Table: work function and density of states near the Fermi level, films with (110) faces

Table of work function and density of states near the Fermi level, calculated with vdW-DF-cx in VASP, covering 9 films with (110) faces. These calculations use geometries relaxed earlier with r2SCAN.

| crystal | crystal structure | film | work function (eV) | DOS within 0.2 eV of the Fermi level (states/eV per atom) |
|---|---|---|---|---|
| NiRu(110) | P4/mmm | 7.2 Å | 5.140 | 1.738 |
| PtRu(110) | P4/mmm | 7.6 Å | 5.556 | 1.573 |
| ZnRu2Ge(110) | P4/mmm | 8.4 Å | 4.848 | 1.238 |
| HfAl(110) | Cmcm | 9.3 Å | 3.295 | 0.944 |
| AlRu2W(110) | Heusler | 8.6 Å | 4.841 | 0.680 |
| InAs(110) | rock salt | 16.0 Å | 4.713 | 0.605 |
| AlPt(110) | CsCl type | 8.6 Å | 4.860 | 0.394 |
| ZrTi2CN2(110) | I4mm | 8.7 Å | 3.042 | 0.276 |
| Hf2TiC3(110) | I4/mmm | 11.3 Å | 4.314 | 0.153 |

NiRu(110) has the highest density of states near the Fermi level, at 1.738 states/eV per atom. Hf2TiC3(110) has the lowest, at 0.153 states/eV per atom. Where the density of states near the Fermi level is higher, the work function tends to be larger as well. Against the trend, HfAl(110) has a work function of 3.295 eV, smaller than the 4.860 eV of AlPt(110), even though its density of states near the Fermi level of 0.944 states/eV per atom is higher than the 0.394 states/eV per atom of AlPt(110).